The density, lattice parameter a and net spin moment per atom shown here for 8 crystals with the spinel structure are calculated values. VASP was used, with r2SCAN as the method. No calculation is needed for the mean atomic mass, which is given by the formula.

```
crystal  density (g/cm³)    a (Å)  net moment per atom (μB)  mean atomic mass (u)
MgCr2S4            3.239  10.1705                       0.9                  36.6
MgTi2O4            4.035   8.4621                       0.3                  26.3
LiV2O4             4.114   8.2330                       0.4                  24.7
Cr2CdS4            4.209  10.2841                       0.9                  49.2
LiCo2O4            5.030   7.9298                       0.1                  27.0
ZnCu2O4            5.996   8.2825                       0.6                  36.6
In2CuO4            6.641   8.9399                       0.1                  51.0
MnRh2O4            6.735   8.6201                       0.0                  46.4
```

A tendency can be seen for the density to be lower in crystals whose net spin moment per atom is larger. Cr2CdS4 and MgTi2O4 go against this. Although the net spin moment per atom of Cr2CdS4 (0.9 μB) is larger than that of MgTi2O4 (0.3 μB), a higher density is obtained for Cr2CdS4: 4.209 g/cm³ against 4.035 g/cm³.